## Crystals of space group Cm: calculated volume per atom and minimum direct gap

The table below lists the volume per atom and minimum direct gap of 17 crystals of space group Cm, all calculated with PBEsol in GPAW 26.7.0.

| crystal | volume per atom (Å³) | minimum direct gap (eV) |
|---|---|---|
| AlGa2In2As5 | 24.9 | 0.203 |
| Ge2SnTe2Se | 26.2 | 0.241 |
| Pb4TeSe2S | 28.7 | 0.277 |
| Ge6TeSe5 | 22.5 | 0.327 |
| AlGa2SbAs2 | 24.8 | 0.552 |
| AlGa5As6 | 23.0 | 0.556 |
| Bi3SbTe3S3 | 29.4 | 0.589 |
| Al2SbAs | 25.9 | 0.612 |
| Al3In2Sb2As3 | 27.3 | 0.614 |
| Sc3SbTe3Se3 | 26.9 | 0.645 |
| HfGeSn2P4 | 25.4 | 0.664 |
| AlGaSe3 | 22.1 | 0.953 |
| MgZn3O4 | 11.8 | 1.240 |
| Ba4Y2ScInSe10 | 28.5 | 1.455 |
| Ta3NbO10 | 13.8 | 1.872 |
| Mg5PbSe3S3 | 25.8 | 2.478 |
| Mg4Se3S | 25.2 | 2.640 |

- Neither a rising nor a falling tendency of the minimum direct gap with the volume per atom can be made out in these data.
- The 3 crystals that contain magnesium have a mean minimum direct gap of 2.119 eV, while the mean for the remaining crystals is 0.683 eV.
- Although the volume per atom of AlGa2SbAs2 (24.8 Å³) is close to that of Mg4Se3S (25.2 Å³), the minimum direct gap is 0.552 eV for the one and 2.640 eV for the other.